Using LDA calculations run in Elk 10.4.9, the band gaps were determined for 13 crystals of space group R3m. The results are shown below. The geometries were taken from an earlier relaxation with r2SCAN. Of the quantities in the table, the mean atomic mass is the one that follows from the formula rather than from a calculation.

| crystal | mean atomic mass (u) | band gap (eV) |
|---|---|---|
| TiN | 31 | 0.00 |
| ZrVCN | 42 | 0.00 |
| InBSb2 | 92 | 0.00 |
| NbMoSiC | 57 | 0.00 |
| CrMoSiC | 47 | 0.00 |
| TiTaCN | 64 | 0.00 |
| GaInO3 | 47 | 0.41 |
| GeTe | 100 | 0.50 |
| MgHgS2 | 72 | 0.58 |
| AuCSN | 64 | 0.92 |
| LuGaO3 | 59 | 1.28 |
| CuCSN | 30 | 2.13 |
| AlBN2 | 16 | 3.13 |

Neither a rising nor a falling tendency of the band gap with the mean atomic mass can be made out in these data. With LDA, calculated band gaps tend to come out smaller than measured band gaps.